The Fermi velocity and density listed here for 13 crystals that contain aluminium are calculated values (PBE, VASP).

| crystal | mean Fermi velocity (×10⁵ m/s) | density (g/cm³) |
|---|---|---|
| Sc2AlGa (Cmmm) | 3.152 | 4.034 |
| AlAgTe2 (R3m) | 3.036 | 5.046 |
| Al3Rh (Cu3Au type) | 5.993 | 5.250 |
| GaAlAs2 (P4/mmm) | 6.494 | 5.347 |
| AlGa3 (I4/mmm) | 14.160 | 5.397 |
| ScAlAu (half-Heusler) | 2.211 | 7.020 |
| AlCoCu2 (R3m) | 3.292 | 7.144 |
| Al2RhMo (P4/mmm) | 5.402 | 7.272 |
| MnAlNiAg (P4mm) | 3.818 | 7.388 |
| TiAlAgRu (F-43m) | 3.652 | 7.694 |
| NbAlAgRu (I-4m2) | 3.179 | 8.517 |
| NbAlAgRu (F-43m) | 2.447 | 8.526 |
| TaAlWMo (F-43m) | 3.439 | 12.457 |

No consistent trend links density and Fermi velocity in these data. Mean density: 4.926 g/cm³ for the 3 crystals that contain gallium, 7.631 g/cm³ for the remaining ones.

Whether each of these crystals can actually be made is not settled by such calculations, and some are purely hypothetical.